Calculated values (PBEsol, the unnamed code) of the net spin moment per atom and volume per atom are listed for 11 crystals of three elements. The mean atomic mass follows directly from the formula and was not calculated.

\begin{tabular}{lrrrr}
\hline
crystal & structure & mean atomic mass (u) & net moment per atom (μB) & volume per atom (Å³) \\
\hline
BaMnPb2 & I4/mmm & 152 & 0.00 & 31.0 \\
CrReTe6 & P4/m & 125 & 0.21 & 30.1 \\
RbCuBr3 & Pbcn & 78 & 0.16 & 28.5 \\
HoAgS2 & I4\_1/amd & 84 & 0.96 & 20.5 \\
TmInCu2 & Heusler & 103 & 0.37 & 17.4 \\
Fe4S3F5 & Cmcm & 35 & 1.24 & 14.1 \\
MgCoO2 & Pmn2\_1 & 29 & 0.75 & 12.1 \\
Co3InN & Pm-3m & 61 & 0.52 & 10.9 \\
TiCrO4 & Pmn2\_1 & 27 & 0.33 & 10.7 \\
Ta2CrC3 & C2/m & 75 & 0.30 & 10.2 \\
MgFeO2 & P4/mmm & 28 & 0.66 & 9.8 \\
\hline
\end{tabular}

Of all entries, BaMnPb2 has the largest volume per atom and MgFeO2 the smallest: 31.0 Å³ and 9.8 Å³. Crystals with a higher mean atomic mass mostly have a larger volume per atom as well. Counterexample: Ta2CrC3 and MgCoO2. Mean atomic mass: 75 u and 29 u. Volume per atom: 10.2 Å³ and 12.1 Å³. So Ta2CrC3 has the higher mean atomic mass and yet the smaller volume per atom. Another exception follows from the values. Mean atomic mass: TmInCu2 103 u, RbCuBr3 78 u. Volume per atom: TmInCu2 17.4 Å³, RbCuBr3 28.5 Å³. Thus TmInCu2 has the higher mean atomic mass of the two, while its volume per atom is smaller. Mean volume per atom: 10.9 Å³ for the 3 crystals that contain oxygen, 20.3 Å³ for the rest.